Calculations with r2SCAN+D3(BJ)-ATM, performed in the unnamed code, provide the band gap, mean nearest-neighbour distance and surface energy of the 11 films with (010) faces gathered in the following table.

| crystal | crystal structure | film | band gap (eV) | mean nearest-neighbour distance (Å) | surface energy (J/m²) |
|---|---|---|---|---|---|
| Na5LiC6(010) | Imm2 | 12.1 Å | 3.723 | 1.8704 | 0.536 |
| YNbO4(010) | C2/c | 5.5 Å | 4.576 | 1.9073 | 1.431 |
| TaNO(010) | P2_1/c | 5.1 Å | 0.954 | 1.9170 | 3.534 |
| Nb2AsP(010) | Pc | 4.8 Å | 0.000 | 2.5139 | 2.009 |
| SrCaZn4P4(010) | C2/m | 6.0 Å | 1.069 | 2.4825 | 0.977 |
| Ta2O5(010) | Cmmm | 6.5 Å | 2.428 | 1.9219 | 0.931 |
| TaNbO5(010) | P2_1/m | 7.7 Å | 2.957 | 1.8571 | 0.868 |
| SrCa4O5(010) | C2/m | 5.1 Å | 1.831 | 2.3131 | 1.871 |
| AlGa3As2P2(010) | Cm | 9.8 Å | 1.157 | 2.3599 | 0.968 |
| SiGeO4(010) | P2_1/c | 8.7 Å | 3.854 | 1.7563 | 1.408 |
| Nb2Se3(010) | P2_1/m | 6.9 Å | 0.000 | 2.4826 | 1.004 |

The mean nearest-neighbour distance and the band gap broadly move in opposite directions: where the mean nearest-neighbour distance is larger, the band gap is usually smaller. An example of an exception is provided by YNbO4(010) and TaNbO5(010). The mean nearest-neighbour distance is larger for YNbO4(010) (1.9073 Å) than for TaNbO5(010) (1.8571 Å), but the band gap is larger for YNbO4(010), at 4.576 eV against 2.957 eV. Likewise, SrCa4O5(010) has a larger mean nearest-neighbour distance than TaNO(010) (2.3131 Å and 1.9170 Å, respectively), but the band gap of SrCa4O5(010) is larger: 1.831 eV, compared with 0.954 eV for TaNO(010). Consider YNbO4(010) and Ta2O5(010): their mean nearest-neighbour distances nearly coincide (1.9073 Å and 1.9219 Å), whereas the band gap is 4.576 eV for the former and 2.428 eV for the latter.